Table of effective electron mass and band gap for crystals that contain sulfur

The following effective electron mass and band gap of 16 crystals that contain sulfur were calculated with Quantum ESPRESSO at the PBEsol level. Structures used here come from an earlier relaxation with PBE. Unlike the other columns, the mean atomic mass follows directly from the formula.

\begin{tabular}{lrrrr}
\hline
crystal & structure & electron mass (mₑ) & mean atomic mass (u) & band gap (eV) \\
\hline
HgSO4 & F-43m & 0.44 & 49.4 & 1.4 \\
MgZnSeS & P3m1 & 0.17 & 50.2 & 1.5 \\
Zn4CdS5 & I-4m2 & 0.15 & 53.4 & 1.5 \\
TiSn3S8 & R-3m & 0.63 & 55.0 & 0.5 \\
Zr3HfS8 & P-42m & 0.43 & 59.1 & 0.9 \\
CaZn2TeS2 & Imm2 & 0.19 & 60.4 & 0.5 \\
GeSeS & Cc & 0.36 & 61.2 & 1.7 \\
Zn4PbS5 & I-4m2 & 0.68 & 62.9 & 1.2 \\
Zn5CdSe3S3 & P3m1 & 0.11 & 64.4 & 1.0 \\
Be3Cd3Se5S & P3m1 & 0.14 & 65.9 & 0.8 \\
Zn6Se5S & P3m1 & 0.10 & 68.3 & 1.1 \\
Zn5PbSe3S3 & P3m1 & 0.84 & 72.3 & 0.7 \\
CsReS4 & I4\_1/amd & 0.93 & 74.6 & 1.1 \\
Zn3Cd3Se5S & P3m1 & 0.07 & 80.0 & 0.5 \\
BaPbSeS & R3m & 0.25 & 113.9 & 1.6 \\
Pb2SeS & Fd-3m & 0.13 & 131.4 & 0.4 \\
\hline
\end{tabular}

In this set, effective electron masses and mean atomic masses vary without any clear connection. The 4 crystals that contain cadmium have a mean effective electron mass of 0.12 mₑ, the others one of 0.43 mₑ. The effective electron mass ranges from 0.07 mₑ for Zn3Cd3Se5S to 0.93 mₑ for CsReS4.